## Point defects in crystals that contain tin: change in volume per atom and maximum gap near the Fermi level

The table listed the change in volume per atom and maximum gap near the Fermi level of 11 point defects in crystals that contain tin, calculated with rev-vdW-DF2 in VASP.

```
crystal      crystal structure                      defect  change in volume (%)  max. gap near the Fermi level (eV)
BaSnF4                  P4/nmm  Pb-doped, cell of 24 atoms                  0.39                               3.363
SnSeS                   P6_3mc                    12.5% Cl                 -0.13                               0.371
SnBi4Te7                 P-3m1                      25% Pb                 -1.13                               0.227
ZrSnSe2S2                 P3m1  In-doped, cell of 36 atoms                 -1.51                               0.324
SnBiSbSe4                  R3m  As-doped, cell of 28 atoms                 -1.70                               0.238
SnSb2Te2Se2                R3m  As-doped, cell of 28 atoms                 -2.32                               0.283
SnPbO2                    Imma                    12.5% Al                 -2.60                               0.856
Sn2PbO3                 P4/nmm  Bi-doped, cell of 24 atoms                 -2.89                               0.240
PtSn2S6                   C2/m   P-doped, cell of 27 atoms                 -3.00                               0.498
Sn2SeS3                   P3m1  Al-doped, cell of 24 atoms                 -4.44                               0.425
ZnSnS2                    R-3m   N-doped, cell of 32 atoms                 -6.57                               0.353
```

No crystal in the table exceeded Pb-doped BaSnF4 in change in volume per atom, which came to 0.39 %, and none fell below N-doped ZnSnS2, at -6.57 %. Between the change in volume per atom and the maximum gap near the Fermi level, the table revealed no consistent tendency.